## Data set: density and mean nearest-neighbour distance of crystals of space group I-42m that contain oxygen

We calculate the density and mean nearest-neighbour distance of 13 crystals of space group I-42m that contain oxygen with PET-OMAD-S, running UPET 0.3.1, and collect the results in this table. We derive the mean atomic mass from the chemical formula, not from the calculations.

```
crystal    density (g/cm³)  mean atomic mass (u)  mean nearest-neighbour distance (Å)
Na3NbO8               3.26                 24.16                               1.7513
K3TaO8                3.94                 35.52                               1.8351
MgZn3O4               4.99                 35.56                               1.9712
Cs3TaO8               5.31                 58.97                               1.8949
CaLi2PbO4             5.49                 40.64                               2.0376
Zr3TiO8               5.71                 37.46                               1.9762
La2WO6                6.06                 61.96                               2.0655
TiSn3O8               6.68                 44.33                               1.9609
SrTi2PbO6             6.79                 48.65                               2.0966
Zr3HfO8               7.28                 48.35                               2.0615
LaLuAl2O6             7.34                 46.38                               1.9983
BaSrHf2O6             8.11                 67.79                               2.1972
Hf3TiO8               9.21                 59.28                               1.9663
```

At 9.21 g/cm³, the density of Hf3TiO8 is the highest in the table. Na3NbO8 sits at the other end with 3.26 g/cm³. Crystals with a higher density mostly have a higher mean atomic mass as well. Compare TiSn3O8 with Cs3TaO8: TiSn3O8 has a higher density (6.68 g/cm³ against 5.31 g/cm³), and still its mean atomic mass is lower (44.33 u against 58.97 u). Density equals mean atomic mass over volume per atom. The mean atomic mass is higher for Cs3TaO8, but its volume per atom of 18.4 Å³ exceeds the 11.0 Å³ of TiSn3O8, so Cs3TaO8 has the lower density. The mean density is 8.20 g/cm³ among the 3 crystals that contain hafnium and 5.56 g/cm³ among the others.